For each of 15 films with (111) faces, surface energy and mean nearest-neighbour distance are given. These were obtained with SevenNet-0, run in SevenNet.

```
crystal     crystal structure    film  surface energy (J/m²)  mean nearest-neighbour distance (Å)
CoCu3(111)         Cu3Au type   4.1 Å                  1.460                                 2.54
Co3W(111)          Cu3Au type   4.1 Å                  2.462                                 2.49
Al3Cu(111)         Cu3Au type   6.7 Å                  0.546                                 2.69
In2Pt(111)       antifluorite  11.2 Å                  0.522                                 2.79
InAg3(111)         Cu3Au type  14.7 Å                  0.561                                 2.98
W(111)                    bcc   3.6 Å                  4.813                                 2.36
Ir(111)                   fcc  15.5 Å                  2.036                                 2.69
Cu(111)                   fcc   4.2 Å                  1.292                                 2.55
Ru(111)                   fcc   4.4 Å                  2.513                                 2.67
Fe3Pt(111)         Cu3Au type   4.3 Å                  1.530                                 2.51
AlPt3(111)         Cu3Au type   4.5 Å                  1.378                                 2.60
HfRh3(111)         Cu3Au type   6.8 Å                  1.885                                 2.75
SrCa3(111)         Cu3Au type   9.7 Å                  0.203                                 3.93
Mg3Pd(111)         Cu3Au type   7.2 Å                  0.699                                 2.86
FeNi3(111)         Cu3Au type   6.0 Å                  1.748                                 2.46
```

- A larger mean nearest-neighbour distance mostly goes with a lower surface energy here.
- Against this trend, the surface energy of HfRh3(111) (1.885 J/m²) is higher than that of Cu(111) (1.292 J/m²), even though the mean nearest-neighbour distance of HfRh3(111) (2.75 Å) is larger than that of Cu(111) (2.55 Å).
- With almost equal mean nearest-neighbour distance, 2.69 Å for Al3Cu(111) and 2.67 Å for Ru(111), the two still differ clearly in surface energy (0.546 J/m² and 2.513 J/m²).
- The largest mean nearest-neighbour distance is found for SrCa3(111) (3.93 Å), the smallest for W(111) (2.36 Å).